### The change in volume per atom, density of states near the Fermi level, substitution energy and distance to the site's neighbours of point defects in crystals that contain boron

Below are 10 point defects in crystals that contain boron with their change in volume per atom, density of states near the Fermi level, substitution energy and distance to the site's neighbours, each calculated with PBEsol using the unnamed code.

| crystal | crystal structure | defect | change in volume (%) | DOS within 0.4 eV of the Fermi level (states/eV per atom) | substitution energy (eV) | mean distance to neighbours (Å) |
|---|---|---|---|---|---|---|
| HfB2 | P6/mmm | Al-doped, cell of 54 atoms | 2.093 | 0.10 | 3.86 | 1.99 |
| MoB4 | Immm | C-doped, cell of 25 atoms | -0.732 | 0.12 | 1.82 | 1.82 |
| YB6 | Pm-3m | C-doped, cell of 28 atoms | -0.683 | 0.13 | 1.21 | 1.64 |
| WB4 | Immm | Ta-doped, +1.5% biaxial strain in the (001) plane, cell of 30 atoms | 0.402 | 0.14 | 0.06 | 2.31 |
| AlIn3B2Sb6 | C222 | Sn-doped, cell of 24 atoms | -0.292 | 0.18 | 0.32 | 2.31 |
| Ru2B3 | P6_3/mmc | Ni-doped, cell of 40 atoms | -0.601 | 0.23 | 1.39 | 2.12 |
| RuB2 | Pmmn | Co-doped, cell of 48 atoms | -0.778 | 0.27 | 0.74 | 2.11 |
| ScB2 | P6/mmm | Lu-doped, cell of 54 atoms | 0.604 | 0.30 | 0.53 | 2.53 |
| LaBC | I4mm | Ca-doped, cell of 24 atoms | -1.185 | 0.43 | 1.37 | 2.85 |
| Ni2B | I4/mcm | P-doped, cell of 24 atoms | 3.221 | 0.63 | -0.15 | 2.21 |

The density of states near the Fermi level spans from 0.10 states/eV per atom for Al-doped HfB2 to 0.63 states/eV per atom for P-doped Ni2B. As a rule, the density of states near the Fermi level is higher where the distance to the site's neighbours is larger, with some exceptions. One exception is Ta-doped WB4, with a distance to the site's neighbours of 2.31 Å and a density of states near the Fermi level of 0.14 states/eV per atom, compared with Co-doped RuB2, with a distance to the site's neighbours of 2.11 Å and a density of states near the Fermi level of 0.27 states/eV per atom. Its distance to the site's neighbours is larger, but its density of states near the Fermi level is lower. These are neutral defects, and the energies assume that atoms are exchanged with the pure elements.